For 16 films that contain lanthanum, the work function, surface energy and density of states near the Fermi level were calculated with PBEsol in the unnamed plane-wave code and collected in the table below.

| crystal | crystal structure | film | work function (eV) | surface energy (J/m²) | DOS within 0.2 eV of the Fermi level (states/eV per atom) |
|---|---|---|---|---|---|
| La3Sc(100) | Imm2 | 5.4 Å | 2.9 | 0.954 | 1.885 |
| LaLu(11-20) | WC type | 10.6 Å | 2.9 | 0.967 | 1.706 |
| Ba3LaAs2(100) | Immm | 4.7 Å | 2.3 | 0.400 | 1.538 |
| LaCo2Ge2(100) | I4/mmm | 6.0 Å | 3.9 | 1.715 | 0.942 |
| LaRu2As2(100) | I4/mmm | 6.3 Å | 4.1 | 1.696 | 0.765 |
| LaYAl6(11-20) | P-6m2 | 6.4 Å | 3.6 | 1.342 | 0.751 |
| La2Ni2Sn(100) | P4/mbm | 11.2 Å | 2.5 | 1.200 | 0.646 |
| La4InTe3(100) | I4/mmm | 6.4 Å | 3.3 | 0.561 | 0.639 |
| La2Al2GaAs(010) | Imm2 | 8.7 Å | 3.2 | 1.076 | 0.597 |
| LaNi2P2(100) | I4/mmm | 4.0 Å | 3.5 | 1.474 | 0.587 |
| LaAgSb2(100) | P4/nmm | 6.6 Å | 4.1 | 1.048 | 0.572 |
| LaNiBN(001) | P4/nmm | 7.4 Å | 2.1 | 0.988 | 0.560 |
| LaRhSi3(100) | I4mm | 8.5 Å | 4.0 | 1.358 | 0.453 |
| LaAlSi2(11-20) | P-3m1 | 8.3 Å | 3.6 | 1.072 | 0.411 |
| LaH2(110) | fluorite | 5.9 Å | 1.9 | 0.970 | 0.391 |
| LaNiBP(100) | P4/nmm | 12.1 Å | 3.4 | 1.230 | 0.384 |

Where the work function was larger, the surface energy was mostly higher too. Not every pair followed it. LaAgSb2(100) had a larger work function than LaNi2P2(100) (4.1 eV against 3.5 eV), but a surface energy of 1.048 J/m², which was lower than the 1.474 J/m² of LaNi2P2(100). Another exception was found for La4InTe3(100), which had a larger work function than La2Ni2Sn(100) (3.3 eV and 2.5 eV) but a surface energy that was lower (0.561 J/m² and 1.200 J/m²).